## Table of net spin moment per atom and density of states near the Fermi level for single layers

For 9 single layers, the table shows the net spin moment per atom and density of states near the Fermi level. These were obtained from PW91 calculations in FLEUR MaX-R8.1. The structures used here come from an earlier relaxation with PBEsol.

| crystal | net moment per atom (μB) | DOS within 0.2 eV of the Fermi level (states/eV per atom) |
|---|---|---|
| CoNiO4 | 0.17 | 0.41 |
| Cr3Se4 | 1.43 | 0.47 |
| HfVTe4 | 0.24 | 0.50 |
| MnFeTe2 | 0.95 | 0.61 |
| Fe2AsI | 1.20 | 0.70 |
| VClO | 0.67 | 0.77 |
| CoI2 | 0.33 | 0.82 |
| FeClO | 1.35 | 0.91 |
| Ni2AsI | 0.24 | 1.43 |

The net spin moment per atom of Cr3Se4 is 1.43 μB, the largest in the table. The net spin moment per atom of CoNiO4 is 0.17 μB, the smallest. The data give no clear trend between the net spin moment per atom and the density of states near the Fermi level.